The densities of states near the Fermi level shown for these 15 crystals that contain nitrogen come from PBE calculations run in CP2K 2026.2. Before these calculations, the structures had been relaxed with PBEsol. No calculation is needed for the mean atomic mass, which the formula fixes.

```
crystal     structure  mean atomic mass (u)  DOS within 0.2 eV of the Fermi level (states/eV per atom)
ScN         rock salt                  29.5                                                        0.0
TaN             P-62m                  97.5                                                        0.1
Ta3CrCN3           Pm                  81.1                                                        0.2
TaNb3N4          Imm2                  64.5                                                        0.2
Zr4C3N          Pm-3m                  51.9                                                        0.2
Ta2VN3          P-62m                  75.8                                                        0.2
TaW2CN2         P-6m2                  98.1                                                        0.3
La3Ni2B2N3     I4/mmm                  59.8                                                        0.4
Ti3Nb2N5         R-3m                  39.9                                                        0.4
Ti2VCN2          I4mm                  31.1                                                        0.4
VN           wurtzite                  32.5                                                        0.5
TaNbN          P4/nmm                  96.0                                                        0.5
KCuWN2          P-4m2                  62.9                                                        0.6
NbRu2N3        I4/mmm                  56.2                                                        0.8
V4Fe4N           Imm2                  49.0                                                        1.1
```

At 1.1 states/eV per atom, the density of states near the Fermi level of V4Fe4N is the highest in the table. That of ScN, at 0.0 states/eV per atom, is the lowest. Sorting the table by density of states near the Fermi level leaves the mean atomic mass without a clear pattern.